For this exercise, the density of states near the Fermi level, distance to the site's neighbours, change in volume per atom and substitution energy of 9 ruthenium-doped crystals were calculated with PBE, using VASP, and collected in the table below.

| crystal | crystal structure | defect | DOS within 0.4 eV of the Fermi level (states/eV per atom) | mean distance to neighbours (Å) | change in volume (%) | substitution energy (eV) |
|---|---|---|---|---|---|---|
| Co3NiSi8 | Fmmm | Ru-doped, cell of 24 atoms | 0.32 | 2.423 | 2.37 | 0.8 |
| AlCu6Ir | P4/mmm | Ru-doped, cell of 32 atoms | 0.38 | 2.616 | -0.09 | 0.6 |
| Ir | fcc | Ru-doped, cell of 27 atoms | 0.92 | 2.721 | -0.23 | -0.3 |
| CoNiSi4 | P4/mmm | Ru-doped, cell of 24 atoms | 0.24 | 2.410 | 2.63 | 0.7 |
| Tc | fcc | Ru-doped, cell of 27 atoms | 1.10 | 2.725 | -0.15 | 0.0 |
| Mo | bcc | Ru-doped, cell of 32 atoms | 0.73 | 2.756 | -0.37 | 0.6 |
| TaNb2N3 | P-6m2 | Ru-doped, cell of 24 atoms | 0.20 | 2.322 | -0.15 | 3.6 |
| Pt | fcc | Ru-doped, cell of 27 atoms | 1.56 | 2.777 | -0.46 | 0.2 |
| NiSi2 | fluorite | Ru-doped, cell of 24 atoms | 0.28 | 2.403 | 1.40 | -0.2 |

At one end of the range stood Ru-doped Pt, with a distance to the site's neighbours of 2.777 Å, the largest distance to the site's neighbours in the table. At the other end stood Ru-doped TaNb2N3, with 2.322 Å. The table showed a tendency for the distance to the site's neighbours to be larger in crystals whose density of states near the Fermi level was higher. For Ru-doped Ir compared with Ru-doped Mo, the tendency was reversed. The density of states near the Fermi level was 0.92 states/eV per atom against 0.73 states/eV per atom, while the distance to the site's neighbours was 2.721 Å against 2.756 Å, so Ru-doped Ir had the higher density of states near the Fermi level and still the smaller distance to the site's neighbours. The defect energies were computed for neutral defects, with atoms exchanged with the pure elements.